This table collects the maximum atomic spin moment, mean nearest-neighbour distance and density of 9 crystals of three elements. The values come from PBE calculations carried out in VASP 6.6.1.

```
crystal,structure,max. spin moment of an atom (μB),mean nearest-neighbour distance (Å),density (g/cm³)
V4P2C,P-62m,0.0,2.13,5.6
CeB5C,P4mm,0.2,1.78,5.1
LiCo6Bi4,P-6m2,1.2,2.58,10.2
CoNi2O3,P-3m1,2.5,2.11,6.6
CoP2O6,C2/c,2.7,1.59,3.4
FeNi3Pt4,P4mm,3.1,2.61,15.5
MnFeNi2,I-4m2,3.3,2.51,8.0
Mn2FePd9,P4/mmm,3.9,2.75,10.4
MnCdTe2,P312,4.3,2.94,6.5
```

At the two ends of the range in maximum atomic spin moment stand MnCdTe2, with 4.3 μB, and V4P2C, with 0.0 μB. Crystals with a larger maximum atomic spin moment tend to have a larger mean nearest-neighbour distance as well. An exception is CoP2O6. With a larger maximum atomic spin moment than V4P2C (2.7 μB and 0.0 μB), it has the smaller mean nearest-neighbour distance (1.59 Å and 2.13 Å).